Below are 10 crystals that contain selenium with their band gap, mean nearest-neighbour distance and density. All values were calculated in SIESTA at the PBE+D3 level.

| crystal | band gap (eV) | mean nearest-neighbour distance (Å) | density (g/cm³) |
|---|---|---|---|
| Al4Se3S (P3m1) | 1.20 | 2.440 | 3.181 |
| SiSe2 (Ibam) | 1.57 | 2.319 | 3.693 |
| BeSe (zinc blende) | 3.10 | 2.231 | 4.273 |
| Ga8Te3Se3S2 (Pm) | 0.50 | 2.494 | 4.747 |
| GaInSe2 (P-6m2) | 0.30 | 2.580 | 5.106 |
| Sb4SeS3I4 (Pm) | 1.32 | 2.776 | 5.211 |
| Zn3Cd4Te6Se (Cm) | 0.84 | 2.675 | 5.617 |
| ZnHgSe2 (P3m1) | 0.18 | 2.508 | 6.840 |
| Hg6PbSe7 (R3m) | 0.00 | 2.716 | 7.383 |
| Hg8Te2Se3S3 (P3m1) | 0.00 | 2.637 | 7.688 |

Hg8Te2Se3S3 has the highest density, at 7.688 g/cm³. Al4Se3S has the lowest, at 3.181 g/cm³. Where the band gap is larger, the density tends to be lower. BeSe goes against this: its band gap is larger than that of Al4Se3S (3.10 eV against 1.20 eV), yet its density of 4.273 g/cm³ is higher than the 3.181 g/cm³ of Al4Se3S. Sb4SeS3I4 and Ga8Te3Se3S2 likewise break the pattern. Although the band gap of Sb4SeS3I4 is larger (1.32 eV against 0.50 eV), its density is higher (5.211 g/cm³ against 4.747 g/cm³). The 3 crystals that contain mercury have a mean density of 7.304 g/cm³, the others one of 4.547 g/cm³.